**Calculated values for crystals of the WC type: density, formation energy and lattice parameter a**

Collected below are the density, formation energy and lattice parameter a of 9 crystals of the WC type, obtained from MACE-MPA-0 calculations carried out with MACE 0.3.16. Only the mean atomic mass is independent of the calculations. It is obtained from the formula of each crystal.

| crystal | mean atomic mass (u) | density (g/cm³) | formation energy (eV/atom) | a (Å) |
|---|---|---|---|---|
| HfTe | 153.0 | 11.02 | −0.633 | 3.7251 |
| ErY | 128.1 | 6.77 | 0.000 | 3.5944 |
| MoAs | 85.4 | 8.88 | −0.202 | 3.3527 |
| MoP | 63.5 | 7.43 | −0.669 | 3.2295 |
| WP | 107.4 | 12.40 | −0.333 | 3.2008 |
| CrP | 41.5 | 5.69 | −0.448 | 3.1098 |
| HfN | 96.2 | 13.43 | −1.401 | 3.0929 |
| VAl | 39.0 | 4.43 | −0.133 | 2.7633 |
| NiCu | 61.1 | 8.93 | 0.027 | 2.5113 |

The largest lattice parameter a in the table, 3.7251 Å, belongs to HfTe, whereas NiCu has the smallest, 2.5113 Å. The table shows a general tendency for the lattice parameter a to rise with the mean atomic mass, even if individual crystals depart from it. Counter to this trend, the mean atomic mass of WP (107.4 u) is higher than that of MoAs (85.4 u), and yet the lattice parameter a of WP (3.2008 Å) is smaller than that of MoAs (3.3527 Å). Another departure concerns HfN, whose mean atomic mass of 96.2 u is higher than the 63.5 u of MoP. Even so, the lattice parameter a of HfN (3.0929 Å) is smaller than that of MoP (3.2295 Å).